For 13 single layers, the electron affinity, ionisation energy and band gap were calculated with HSE03 using VASP 6.6.1. The results are tabulated below. The calculations used structures relaxed beforehand with PBE+D3(BJ).

```
crystal,electron affinity (eV),ionisation energy (eV),band gap (eV)
CuI,2.33,5.42,3.097
PbI2,3.62,6.77,3.147
InTe,3.65,5.78,2.129
MoSe2,3.68,5.63,1.948
WS2,3.71,5.96,2.259
HfIN,3.82,5.42,1.593
MnBi2Te4,3.83,5.15,1.321
Sb2Te3,3.97,5.03,1.062
InSe,4.10,6.40,2.304
Bi2Te3,4.28,5.66,1.376
Sb2Se3,4.28,5.46,1.175
Sb2S3,4.67,6.45,1.776
SnSe2,5.15,6.38,1.234
```

Of all entries, PbI2 gave the largest band gap (3.147 eV) and Sb2Te3 the smallest (1.062 eV). In general, the electron affinity was smaller where the band gap was larger. Sb2S3 (band gap 1.776 eV, electron affinity 4.67 eV) and Sb2Te3 (band gap 1.062 eV, electron affinity 3.97 eV) did not fit: the crystal with the larger band gap had the larger electron affinity. The 3 crystals that contain iodine had a mean band gap of 2.612 eV. The others had a mean of 1.658 eV. CuI and PbI2 had nearly the same band gap (3.097 eV and 3.147 eV) but clearly different electron affinities (2.33 eV and 3.62 eV).